This brief covers 12 crystals of space group I4_1md. Their mean nearest-neighbour distance and formation energy, as listed in the table, were calculated with SevenNet-l3i5 in SevenNet 0.13.0. The mean atomic mass requires no calculation beyond the formula and is given for reference.

| crystal | mean nearest-neighbour distance (Å) | formation energy (eV/atom) | mean atomic mass (u) |
|---|---|---|---|
| LaPtGe | 2.763 | -1.1270 | 135.5 |
| NdAlGe | 2.721 | -0.6998 | 81.3 |
| YAlGe | 2.673 | -0.6272 | 62.8 |
| Ga2TeS2 | 2.380 | -0.5708 | 66.2 |
| ZrHfO4 | 2.073 | -3.4018 | 55.6 |
| TiTaO4 | 2.003 | -2.8621 | 48.8 |
| HfTiO4 | 1.985 | -3.2578 | 48.4 |
| InIrO4 | 1.982 | -0.9833 | 61.8 |
| GaIrO4 | 1.957 | -1.1440 | 54.3 |
| AlIrO4 | 1.905 | -1.6456 | 47.2 |
| TiSiO4 | 1.803 | -2.7382 | 23.3 |
| SiGeO4 | 1.798 | -2.0865 | 27.5 |

Of all entries, the formation energy is highest for Ga2TeS2, at -0.5708 eV/atom, and lowest for ZrHfO4, at -3.4018 eV/atom. A higher formation energy is, for the most part, accompanied by a higher mean atomic mass.

The tendency does not hold for AlIrO4 compared with ZrHfO4. Although the formation energy of AlIrO4 is higher, -1.6456 eV/atom as opposed to -3.4018 eV/atom, its mean atomic mass of 47.2 u is lower than the 55.6 u of ZrHfO4. Separating the table into the 3 crystals that contain titanium and the rest gives mean values of formation energy of -2.9527 eV/atom and -1.3651 eV/atom, respectively.